The table lists the distance to the site's neighbours and change in volume per atom of 11 point defects in crystals that contain boron, as calculated with r2SCAN in the unnamed plane-wave code.

<table>
<tr><th>crystal</th><th>crystal structure</th><th>defect</th><th>mean distance to neighbours (Å)</th><th>change in volume (%)</th></tr>
<tr><td>LaRh3B</td><td>Pm-3m</td><td>14.3% O</td><td>2.17</td><td>0.562</td></tr>
<tr><td>ThWB4</td><td>Cmmm</td><td>Ta-doped, cell of 24 atoms</td><td>2.46</td><td>0.825</td></tr>
<tr><td>Ga5InBAs7</td><td>R3m</td><td>5% Be</td><td>2.28</td><td>-1.171</td></tr>
<tr><td>NbB</td><td>Cmcm</td><td>Ga-doped, cell of 28 atoms</td><td>2.11</td><td>3.115</td></tr>
<tr><td>MgB2</td><td>P6/mmm</td><td>Ga-doped, cell of 72 atoms</td><td>2.01</td><td>2.078</td></tr>
<tr><td>AlMoB</td><td>Cmcm</td><td>5.56% W</td><td>2.35</td><td>-0.010</td></tr>
<tr><td>ZrB2</td><td>P6/mmm</td><td>Cl-doped, cell of 24 atoms</td><td>2.62</td><td>7.223</td></tr>
<tr><td>NbB2</td><td>P6/mmm</td><td>2.78% Al</td><td>2.00</td><td>2.056</td></tr>
<tr><td>Sc3InB</td><td>Pm-3m</td><td>N-doped, cell of 35 atoms</td><td>2.27</td><td>-2.240</td></tr>
<tr><td>AlIn2BN4</td><td>I-4</td><td>Cd-doped, cell of 40 atoms</td><td>2.26</td><td>0.061</td></tr>
<tr><td>LaCd2Ru2B</td><td>P4/mmm</td><td>Ag-doped, cell of 24 atoms</td><td>2.28</td><td>1.241</td></tr>
</table>

No clear relation between the distance to the site's neighbours and the change in volume per atom is apparent in this table. For the 3 crystals that contain indium, the mean change in volume per atom amounts to -1.117 %. For all others it is 2.136 %.